**Calculated band gap and extinction coefficient at 193 nm of crystals that contain sulfur**

Listed below are the band gap and extinction coefficient at 193 nm of 6 crystals that contain sulfur, each computed at the mBJ level with VASP. Before the properties were calculated, each structure had been relaxed at the r2SCAN level.

\begin{tabular}{lrrr}
\hline
crystal & structure & band gap (eV) & extinction coefficient at 193 nm \\
\hline
CaAg2SiS4 & I222 & 1.6 & 1.278 \\
CaAu2SiS4 & I222 & 1.8 & 1.372 \\
CaAgAuSiS4 & C2 & 1.7 & 1.479 \\
Ga2TeSeS & Cc & 2.6 & 1.826 \\
AlGaTeSeS & Cc & 2.6 & 1.889 \\
Al2TeSeS & Cc & 3.2 & 2.009 \\
\hline
\end{tabular}

The extinction coefficient at 193 nm ranged from 1.278 for CaAg2SiS4 to 2.009 for Al2TeSeS. Crystals with a larger band gap generally had a higher extinction coefficient at 193 nm, although the trend was not strict. The trend was broken by CaAu2SiS4 and CaAgAuSiS4: although the band gap was larger for CaAu2SiS4 (1.8 eV) than for CaAgAuSiS4 (1.7 eV), the extinction coefficient at 193 nm of CaAu2SiS4 was lower, at 1.372 against 1.479. Grouping the crystals showed that the 3 that contain calcium had an average extinction coefficient at 193 nm of 1.376, while the remaining ones had an average of 1.908.